### Band gaps across crystals that contain gallium

The table lists band gaps for 10 crystals that contain gallium, calculated at the BLYP level with Quantum ESPRESSO. The underlying crystal structures were obtained by relaxation with PBEsol. The mean atomic mass is not a calculated result but follows from the formula.

| crystal | structure | band gap (eV) | mean atomic mass (u) |
|---|---|---|---|
| Sr2GaSbO6 | I4/m | 1.595 | 46.3 |
| GaAgSO | P3m1 | 0.000 | 56.4 |
| MnGa2Ru | P4/mmm | 0.000 | 73.9 |
| Al2Ga3P5 | Cm | 1.697 | 41.8 |
| ScGa2In3N6 | Cm | 0.896 | 51.1 |
| Ga3AlN4 | Pm | 2.548 | 36.5 |
| GaAs | zinc blende | 0.213 | 72.3 |
| GaAlAs2 | P3m1 | 0.805 | 61.6 |
| Ga2SbAs | P-4m2 | 0.000 | 84.0 |
| GaSb | zinc blende | 0.000 | 95.7 |

Where the mean atomic mass is higher, the band gap is usually smaller. GaAs and GaAgSO run against this trend. The mean atomic mass of GaAs is higher (72.3 u against 56.4 u), but its band gap is larger (0.213 eV against 0.000 eV). Crystals that contain aluminium (3 in total) average 1.683 eV in band gap, the others 0.386 eV.